This update covers 16 crystals of space group P3m1, with the Debye temperature, Poisson's ratio, elastic constant C13 and Young's modulus of each calculated with PET-OMAD-S in UPET.

```
crystal      elastic Debye temperature (K)  Poisson's ratio  C13 (GPa)  Young's modulus (GPa)
TiNb2Mo3N6                          735.00             0.25        208                  480.9
TiTaCN                              593.14             0.26        200                  391.2
HfTi2TaN4                           570.51             0.27        142                  369.0
NbW2CN2                             553.41             0.28        211                  451.5
Hf2NbCN2                            542.03             0.24        175                  403.1
Zr2HfTaN4                           536.45             0.26        149                  366.2
HfNb3Si2C6                          442.88             0.36        126                  163.1
HfTaNb2C2                           350.77             0.33        106                  190.4
In2CS                               293.57             0.30         30                   83.9
InBSb2                              214.83             0.33         49                   57.6
Zn2CdTe3                            197.00             0.31         28                   51.1
Zn3Hg3Se5S                          190.49             0.35         40                   50.7
SiGe4Sn8Pb3                         179.41             0.32         26                   47.3
CuAuSnBi                            175.10             0.36         61                   65.1
Cd2Hg2SeS3                          171.28             0.38         41                   40.3
Hg6Te3Se2S                          133.44             0.37         32                   33.9
```

- Where the Young's modulus is higher, the elastic constant C13 is usually higher too.
- A case that breaks the pattern is In2CS next to Cd2Hg2SeS3. Its Young's modulus is higher, 83.9 GPa compared with 40.3 GPa, and still its elastic constant C13 is lower, 30 GPa compared with 41 GPa.
- At the top end of the elastic constant C13 column is NbW2CN2 (211 GPa), and at the bottom end is SiGe4Sn8Pb3 (26 GPa).
- Splitting the table, we find a mean elastic constant C13 of 181 GPa for the 6 crystals that contain nitrogen and 54 GPa for the others.